**Calculated minimum direct gaps for crystals that contain aluminium**

The table lists 13 crystals that contain aluminium together with their minimum direct gaps, as calculated with HSE06@PBE in GPAW 26.7.0. All geometries come from an earlier relaxation with PBEsol. The mean atomic mass is given by the formula of each crystal and is not an output of the calculations.

| crystal | structure | minimum direct gap (eV) | mean atomic mass (u) |
|---|---|---|---|
| AlGaPN | Cm | 1.0 | 35 |
| Al4SbAs3 | P3m1 | 1.2 | 57 |
| AlGa2BP4 | Pm | 1.5 | 38 |
| AlGa5As2P4 | Cm | 2.2 | 54 |
| BaAl2SnO6 | I-42m | 2.3 | 41 |
| Cs2Al2Br3Cl3 | Fmm2 | 2.6 | 67 |
| AlGa2N3 | I-4m2 | 3.8 | 35 |
| AlGaO3 | Pnma | 4.5 | 29 |
| CaHfAl2O6 | P4/mmm | 4.8 | 37 |
| AlB2N3 | I-4m2 | 5.0 | 15 |
| Li4TaAlO6 | Amm2 | 5.6 | 28 |
| AlGaO3 | R3c | 5.8 | 29 |
| YAl3O6 | R3 | 6.9 | 27 |

At the top end of the minimum direct gap column is YAl3O6 (6.9 eV), and at the bottom end is AlGaPN (1.0 eV). On the whole, the mean atomic mass goes down as the minimum direct gap goes up, although some crystals may not fit the trend. The trend does not hold for Cs2Al2Br3Cl3 compared with AlGaPN. With 2.6 eV against 1.0 eV, Cs2Al2Br3Cl3 has the larger minimum direct gap, but its mean atomic mass of 67 u is higher than that of AlGaPN, which is 35 u. For the 3 crystals that contain phosphorus, the minimum direct gap comes to 1.6 eV on average, against 4.2 eV for the remaining ones.

These calculations don't settle whether each crystal can be made. A few of them exist only on paper so far.